# Electron affinity and effective electron mass for sheets that contain tellurium

8 sheets that contain tellurium are listed below with their electron affinity and effective electron mass. All values were calculated with LDA in CP2K.

| crystal | form | electron affinity (eV) | electron mass (mₑ) |
|---|---|---|---|
| Sc2SnTe4 | single layer | 4.808 | 0.776 |
| BiSbTe3 | 2 layers | 4.645 | 0.081 |
| MoTe2 | 3 layers | 4.124 | 0.513 |
| BiSb3Te6 | 2 layers | 4.612 | 0.082 |
| GeBi2Te4 | 2 layers | 4.357 | 0.082 |
| BiSbTe2Se | single layer | 4.601 | 0.092 |
| Sn2BiSb3Te8 | 2 layers | 4.544 | 0.094 |
| Sb2Te2Se | single layer | 4.510 | 0.101 |

- Across these crystals, the effective electron mass does not follow the electron affinity in any clear way.
- Of the listed crystals, 5 contain bismuth. Their mean effective electron mass is 0.086 mₑ, against 0.463 mₑ for the remainder.
- BiSbTe3 sits at the bottom in effective electron mass with 0.081 mₑ. Sc2SnTe4 sits at the top with 0.776 mₑ.